### Films that contain oxygen: computed mean nearest-neighbour distance and band gap

The table lists 13 films that contain oxygen. For each, it gives the mean nearest-neighbour distance and band gap. The values were calculated with PBE in SIESTA 5.4.2.

```json
[
  {"crystal": "Ti2SO(010)", "crystal structure": "Imm2", "film": "6.1 Å", "mean nearest-neighbour distance (Å)": 2.105, "band gap (eV)": 0.0},
  {"crystal": "ZrO2(001)", "crystal structure": "I4_1/amd", "film": "13.5 Å", "mean nearest-neighbour distance (Å)": 2.087, "band gap (eV)": 2.9},
  {"crystal": "HfO2(001)", "crystal structure": "I4_1/amd", "film": "5.3 Å", "mean nearest-neighbour distance (Å)": 2.068, "band gap (eV)": 3.9},
  {"crystal": "ZrHfO4(010)", "crystal structure": "Pmmn", "film": "7.2 Å", "mean nearest-neighbour distance (Å)": 2.024, "band gap (eV)": 3.6},
  {"crystal": "Ru5Se2O8(100)", "crystal structure": "–", "film": "11 Å, Se at the surface", "mean nearest-neighbour distance (Å)": 2.014, "band gap (eV)": 0.0},
  {"crystal": "IrO2(110)", "crystal structure": "rutile", "film": "12.6 Å", "mean nearest-neighbour distance (Å)": 1.970, "band gap (eV)": 0.0},
  {"crystal": "LiNiSO(11-20)", "crystal structure": "R3m", "film": "4.6 Å", "mean nearest-neighbour distance (Å)": 1.966, "band gap (eV)": 0.0},
  {"crystal": "NbWO4(100)", "crystal structure": "Cmmm", "film": "3.5 Å", "mean nearest-neighbour distance (Å)": 1.962, "band gap (eV)": 0.0},
  {"crystal": "Ti4SO7(110)", "crystal structure": "–", "film": "13 Å, S at the surface", "mean nearest-neighbour distance (Å)": 1.941, "band gap (eV)": 0.0},
  {"crystal": "CuO(101)", "crystal structure": "P4_2/mmc", "film": "7.6 Å", "mean nearest-neighbour distance (Å)": 1.890, "band gap (eV)": 0.0},
  {"crystal": "Ta2ZnO6(001)", "crystal structure": "C2", "film": "17.5 Å", "mean nearest-neighbour distance (Å)": 1.884, "band gap (eV)": 3.9},
  {"crystal": "TaAlO4(001)", "crystal structure": "C2/m", "film": "18.6 Å", "mean nearest-neighbour distance (Å)": 1.882, "band gap (eV)": 3.8},
  {"crystal": "TiO2(10-11)", "crystal structure": "P3_121", "film": "3.9 Å", "mean nearest-neighbour distance (Å)": 1.881, "band gap (eV)": 2.6}
]
```

No clear pattern connected band gap with mean nearest-neighbour distance among these crystals.